## Table of minimum direct gap, ionisation energy and electron affinity for sheets that contain tungsten

The values below are calculated, not measured. They give the minimum direct gap, ionisation energy and electron affinity of 6 sheets that contain tungsten, from r2SCAN+rVV10 runs in VASP 6.6.1. We did not relax the structures again. They had been relaxed with r2SCAN+D3(BJ) before.

| crystal | form | minimum direct gap (eV) | ionisation energy (eV) | electron affinity (eV) |
|---|---|---|---|---|
| WMo3S8 | single layer | 1.8 | 6.1 | 4.287 |
| WMoS4 | single layer | 1.9 | 6.1 | 4.201 |
| WS2 | single layer | 2.0 | 5.9 | 3.954 |
| Cu2WS4 | 4 layers | 2.1 | 5.9 | 4.210 |
| W2SeS3 | single layer | 1.9 | 5.7 | 3.847 |
| WSeS | single layer | 1.8 | 5.6 | 3.772 |

Crystals with a larger electron affinity mostly have a higher ionisation energy as well. There are exceptions. WMoS4 and Cu2WS4 are a counterexample. With 4.210 eV against 4.201 eV, Cu2WS4 has the larger electron affinity. But its ionisation energy is lower: 5.9 eV, against 6.1 eV for WMoS4.